Consider the following 11 crystals with the rock-salt structure. Their elastic constant C44, lattice parameter a and longitudinal speed of sound were calculated using SevenNet 0.13.0 at the SevenNet-0 level, and the results are given in the table.

\begin{tabular}{lrrr}
\hline
crystal & C44 (GPa) & a (Å) & longitudinal speed of sound (km/s) \\
\hline
HfGe & 13.1 & 5.43 & 3.792 \\
YAs & 25.5 & 5.84 & 4.665 \\
MgSe & 35.5 & 5.51 & 5.197 \\
TiC & 132.8 & 4.34 & 9.969 \\
PbTe & 12.3 & 6.57 & 2.902 \\
LaAs & 17.1 & 6.18 & 4.037 \\
ZrP & 35.3 & 5.30 & 6.387 \\
PbS & 13.8 & 6.01 & 3.304 \\
LiCl & 25.4 & 5.14 & 5.873 \\
HfN & 64.8 & 4.54 & 5.438 \\
RbCl & 5.5 & 6.71 & 2.880 \\
\hline
\end{tabular}

- The longitudinal speed of sound and the elastic constant C44 broadly rise together: the crystals with a higher longitudinal speed of sound are, for the most part, those with a higher elastic constant C44.
- Compare ZrP with HfN. The longitudinal speed of sound of ZrP is higher (6.387 km/s against 5.438 km/s), while its elastic constant C44 is lower (35.3 GPa against 64.8 GPa).
- Of all the crystals listed, TiC has the highest elastic constant C44 (132.8 GPa) and RbCl the lowest (5.5 GPa).